# A table of gallium-doped crystals with their substitution energy and change in volume per atom

The following table collects the substitution energy and change in volume per atom for 13 gallium-doped crystals. Every entry comes from a calculation with PBE in VASP.

| crystal | crystal structure | defect | substitution energy (eV) | change in volume (%) |
|---|---|---|---|---|
| Cu2ZnSnS4 | I-4 | Ga-doped, cell of 32 atoms | -0.66 | -1.72 |
| In2PN | P3m1 | Ga-doped, cell of 36 atoms | 0.09 | -1.35 |
| NaAu2 | cubic Laves | Ga-doped, cell of 24 atoms | -0.09 | -0.80 |
| Ta5Ge3 | I4/mcm | Ga-doped, cell of 32 atoms | -0.03 | 0.02 |
| Al3As2P | I-4m2 | Ga-doped, cell of 30 atoms | 0.31 | 0.05 |
| V6OsGe | Pm-3 | Ga-doped, cell of 32 atoms | 0.39 | 0.09 |
| Al3Pd2 | P-3m1 | Ga-doped, cell of 30 atoms | 0.46 | 0.18 |
| AlIn2As3 | I-4m2 | Ga-doped, cell of 30 atoms | 0.31 | 0.22 |
| Si9Ge | Cm | Ga-doped, cell of 30 atoms | 0.63 | 0.53 |
| Zn2GeSnO6 | R3 | Ga-doped, cell of 40 atoms | 1.11 | 0.72 |
| Mg2Zn3O5 | R3m | Ga-doped, cell of 30 atoms | -0.01 | 0.77 |
| AlRh | CsCl type | Ga-doped, cell of 32 atoms | 3.00 | 1.07 |
| SiGeO4 | P2_12_12 | Ga-doped, cell of 24 atoms | 1.12 | 1.27 |

In most rows, the change in volume per atom is larger when the substitution energy is higher. This is a tendency rather than a strict rule. A departure from this is found for Ga-doped V6OsGe and Ga-doped Mg2Zn3O5. Although the substitution energy of Ga-doped V6OsGe is higher (0.39 eV versus -0.01 eV), its change in volume per atom is smaller (0.09 % versus 0.77 %). All defects here are neutral. Their energies refer to atoms exchanged with the pure elements.